**Table of calculated surface energy and mean nearest-neighbour distance for films that contain oxygen**

Calculations with MACE-MPA-0, carried out in MACE, provided the surface energy and mean nearest-neighbour distance of the 13 films that contain oxygen given in the table.

```
crystal          crystal structure    film  surface energy (J/m²)  mean nearest-neighbour distance (Å)
Sr4Sb2O(100)                I4/mmm   7.4 Å                  0.664                                2.848
SiO2(0001)                  P3_221  10.9 Å                  2.201                                1.604
Cd2SnO4(010)                  Pbam   5.0 Å                  0.821                                2.117
BaO2(001)                   I4/mmm  13.7 Å                  0.398                                1.873
BaY2NiO5(100)                 Immm   3.7 Å                  0.994                                2.219
ScZnGaO4(11-20)                R3m   8.2 Å                  1.023                                1.953
Rh2O3(0001)                   R-3c  18.7 Å                  0.802                                2.012
MoO2(100)                 P4_2/mnm   9.3 Å                  1.129                                1.997
Mg2ZnO3(001)                I4/mmm   6.3 Å                  0.786                                2.128
ZnBeO2(110)                  I-42d   7.6 Å                  1.182                                1.695
Mg2Sc6O(111)                 Fm-3m  10.4 Å                  1.203                                2.439
NaTaO3(001)                   Pnma  10.9 Å                  0.956                                2.007
LaLuCO(11-20)                  R3m   7.1 Å                  1.151                                2.244
```

Of the crystals listed, SiO2(0001) has the highest surface energy (2.201 J/m²) and BaO2(001) the lowest surface energy (0.398 J/m²). When the crystals are compared by surface energy, no consistent trend in the mean nearest-neighbour distance is observed.